### Silicon vacancies, computed maximum shift of a host atom and density of states near the Fermi level

Calculations with PBEsol in VASP gave maximum shift of a host atom and density of states near the Fermi level for 13 silicon vacancies. The results are listed below.

<table>
<tr><th>crystal</th><th>crystal structure</th><th>defect</th><th>max. shift of a host atom (Å)</th><th>DOS within 0.4 eV of the Fermi level (states/eV per atom)</th></tr>
<tr><td>Ti5Si3</td><td>P6_3/mcm</td><td>Si vacancy, cell of 31 atoms</td><td>0.09</td><td>0.8</td></tr>
<tr><td>LaPt2Si</td><td>R-3m</td><td>Si vacancy, cell of 31 atoms</td><td>0.12</td><td>0.5</td></tr>
<tr><td>HfTiSi4</td><td>F222</td><td>Si vacancy (14-fold site), cell of 35 atoms</td><td>0.28</td><td>0.4</td></tr>
<tr><td>TaW3Si8</td><td>P4/mmm</td><td>Si vacancy (next to 5 Si, 2 Ta and 3 W), cell of 23 atoms</td><td>0.12</td><td>0.4</td></tr>
<tr><td>Si</td><td>I4_1/amd</td><td>Si vacancy, cell of 31 atoms</td><td>0.11</td><td>0.4</td></tr>
<tr><td>TiTaSi4</td><td>Amm2</td><td>Si vacancy (site 2 of 4), cell of 29 atoms</td><td>0.27</td><td>0.3</td></tr>
<tr><td>Si2Pb</td><td>P3m1</td><td>Si vacancy (site 1 of 8), cell of 35 atoms</td><td>0.95</td><td>0.2</td></tr>
<tr><td>Si4Ge3C</td><td>R3m</td><td>Si vacancy (site 3 of 4), cell of 31 atoms</td><td>0.56</td><td>0.2</td></tr>
<tr><td>Si5C</td><td>Imm2</td><td>Si vacancy (next to 1 C), cell of 29 atoms</td><td>0.51</td><td>0.2</td></tr>
<tr><td>Si7C</td><td>P-4m2</td><td>Si vacancy (site 1 of 4), cell of 31 atoms</td><td>0.40</td><td>0.2</td></tr>
<tr><td>SiGeC</td><td>P3m1</td><td>Si vacancy (3-fold site), cell of 23 atoms</td><td>1.93</td><td>0.1</td></tr>
<tr><td>SiC</td><td>Imm2</td><td>Si vacancy (site 2 of 3), cell of 29 atoms</td><td>0.29</td><td>0.1</td></tr>
<tr><td>Si3C</td><td>P-4m2</td><td>Si vacancy (next to 4 Si), cell of 31 atoms</td><td>0.43</td><td>0.1</td></tr>
</table>

The Si vacancy in SiGeC has the largest maximum shift of a host atom in the table, 1.93 Å. The smallest maximum shift of a host atom belongs to the Si vacancy in Ti5Si3, with 0.09 Å. A larger maximum shift of a host atom mostly goes with a lower density of states near the Fermi level. The Si vacancy in Si2Pb and the Si vacancy in SiC break the trend. The maximum shift of a host atom is larger for the Si vacancy in Si2Pb (0.95 Å) than for the Si vacancy in SiC (0.29 Å). The density of states near the Fermi level is higher for the Si vacancy in Si2Pb (0.2 states/eV per atom) than for the Si vacancy in SiC (0.1 states/eV per atom).